### Maximum shift of a host atom, outward shift of the neighbours and maximum gap near the Fermi level of point defects in crystals that contain sulfur

Listed here are 9 point defects in crystals that contain sulfur together with their maximum shift of a host atom, outward shift of the neighbours and maximum gap near the Fermi level, each value having been calculated at the PBEsol level in VASP.

| crystal | crystal structure | defect | max. shift of a host atom (Å) | mean outward shift of neighbours (Å) | max. gap near the Fermi level (eV) |
|---|---|---|---|---|---|
| CuAgS | Cmcm | Cu vacancy, cell of 23 atoms | 0.3 | −0.04 | 0.5 |
| CsLuS2 | P6_3/mmc | Cs vacancy, cell of 31 atoms | 0.0 | 0.03 | 2.1 |
| Cd2Pb3Te2S3 | Cm | Pb-on-Cd antisite (next to 6 Te), cell of 30 atoms | 0.1 | 0.13 | 0.7 |
| ZnHgS2 | R3m | Zn-on-Hg antisite, cell of 28 atoms | 0.2 | −0.18 | 0.5 |
| Zn2Cd2SeS3 | Pm | S vacancy (site 1 of 3), cell of 31 atoms | 0.6 | −0.30 | 1.7 |
| Sc4S3O3 | R32 | O vacancy, cell of 29 atoms | 0.3 | 0.20 | 0.8 |
| Ag2S | Cmcm | S-on-Ag antisite (3-fold site), −2.4% biaxial strain in the (001) plane, cell of 24 atoms | 1.1 | 0.08 | 0.6 |
| Zn5CdS6 | P3m1 | S vacancy (site 5 of 6), cell of 35 atoms | 0.6 | −0.25 | 1.6 |
| SrLuCuS3 | Cmcm | Lu vacancy, cell of 35 atoms | 0.2 | 0.07 | 1.4 |

The values of the maximum gap near the Fermi level and the outward shift of the neighbours vary independently of each other in this table, as far as can be seen.